Table of distance to the site's neighbours and change in volume per atom: point defects in crystals that contain silicon

Below are the distance to the site's neighbours and change in volume per atom of 14 point defects in crystals that contain silicon, all calculated in GPAW 26.7.0 at the PBEsol level.

```
crystal    crystal structure                                              defect  mean distance to neighbours (Å)  change in volume (%)
WSiC2                   P3m1                                               25% P                           2.2376                11.902
CoNi2Si6               P-3m1                                            16.7% In                           2.5323                 8.460
Si5Ge3                    Cm                          In-doped, cell of 32 atoms                           2.5368                 1.744
Si5Ge                     Pm                                              10% Ga                           2.4288                 1.440
Si3N4                 P6_3/m                                             6.25% O                           1.8089                 0.683
HfPdSi                  Pnma                                              25% Zr                           3.0345                 0.408
SiGe3                   P3m1                                            1.85% As                           2.4930                 0.295
Si3Ge5                   R3m                          Mn-doped, cell of 32 atoms                           2.3930                 0.191
Si5Ge5Sn2                 Pm                           P-doped, cell of 24 atoms                           2.5261                −0.149
SiGe2                   P3m1  2.78% As, +4.5% biaxial strain in the (0001) plane                           2.5323                −0.166
Si3Ge8Sn5                 Pm                                             6.25% P                           2.5196                −0.376
Sr2Si                   Pnma                                               25% P                           3.3555                −1.425
SiGe             zinc blende                                             6.25% C                           1.9934                −4.295
Si2Ge3                    Cm                                               25% B                           2.1114                −8.416
```

The change in volume per atom is largest for WSiC2 with 25% P, at 11.902 %, and smallest for Si2Ge3 with 25% B, at −8.416 %. Sorting by change in volume per atom gives no clear order in distance to the site's neighbours. The 9 crystals that contain germanium have a mean change in volume per atom of −1.081 %, the others one of 4.006 %.